The table lists the lattice parameter a and band gap of 13 crystals of space group P2. We calculate all values with PBE+D3(BJ) in GPAW 26.7.0.

```
crystal      a (Å)  band gap (eV)
ZrHfI8       7.009          1.756
HfTiI8       6.898          1.005
HfTiBr8      6.397          1.718
ZrBr2Cl2     6.340          2.782
HfTiBr6Cl2   6.239          1.793
TaAsCl8      6.192          2.239
HfTiCl8      6.054          2.326
Al2AsPSe4S4  5.922          1.288
Ta2GaBiSe8   5.866          0.000
Ta2InBiSe8   5.850          0.000
HfTiF8       5.087          4.628
ZrHfF8       4.986          5.825
SeS          4.782          0.829
```

The table spans lattice parameter a values between 4.782 Å, for SeS, and 7.009 Å, for ZrHfI8. We find no clear trend linking the band gap to the lattice parameter a across these crystals.